# Results for crystals of space group Fm-3m: band gaps

We look at 9 crystals of space group Fm-3m in this table. The band gaps were calculated with PW91, using FLEUR. The structures used here come from an earlier relaxation with PBEsol. The mean atomic mass is listed for comparison. It is worked out from the formula alone.

| crystal | band gap (eV) | mean atomic mass (u) |
|---|---|---|
| Ba2TaAlO6 | 3.70 | 57.86 |
| K2WCl6 | 0.00 | 52.75 |
| LaLuAl2O6 | 3.32 | 46.38 |
| Ba2ScTaO6 | 3.17 | 59.66 |
| Cs2PtCl6 | 1.98 | 74.84 |
| LaScAl2O6 | 1.81 | 33.38 |
| La2AlRuO6 | 0.00 | 50.19 |
| Rb2WCl6 | 0.00 | 63.05 |
| Cs2WCl6 | 0.00 | 73.60 |

A similar mean atomic mass does not mean a similar band gap. Cs2PtCl6 and Cs2WCl6 show this: 74.84 u and 73.60 u for the mean atomic mass, but 1.98 eV and 0.00 eV for the band gap. In this table, the mean atomic mass and the band gap show no clear relation. The 3 crystals that contain tungsten have a mean band gap of 0.00 eV. For the others the mean is 2.33 eV.

Band gaps from PW91 are usually smaller than measured ones.